We report the calculated lattice parameter a and shear modulus of 11 crystals with the antifluorite structure. All values come from PET-OMat-S runs in UPET.

```
crystal   a (Å)  shear modulus (GPa)
Li2S     5.6973                32.71
Na2S     6.5680                14.43
In2Pt    6.4671                22.58
Al2Ru    5.8615                34.79
In2Cu    6.3700                21.99
K2S      7.4700                 8.63
Rb2S     7.8361                 7.11
Cu2C     4.9730                76.23
Mg2Sn    6.8052                18.48
Cs2S     8.2311                 5.88
Ir2P     5.5904                78.05
```

A higher shear modulus mostly goes with a smaller lattice parameter a. The trend does not hold for In2Pt and In2Cu. Although the shear modulus of In2Pt is higher (22.58 GPa versus 21.99 GPa), its lattice parameter a, 6.4671 Å, is larger than that of In2Cu, 6.3700 Å. Ir2P has the highest shear modulus in the table at 78.05 GPa, while Cs2S has the lowest at 5.88 GPa. Along the series Li2S 32.71 GPa, Na2S 14.43 GPa, K2S 8.63 GPa, Rb2S 7.11 GPa, Cs2S 5.88 GPa, where one element moves down its group, the shear modulus falls at each step. Crystals that contain sulfur, 5 in number, average 13.75 GPa in shear modulus, while the rest average 42.02 GPa.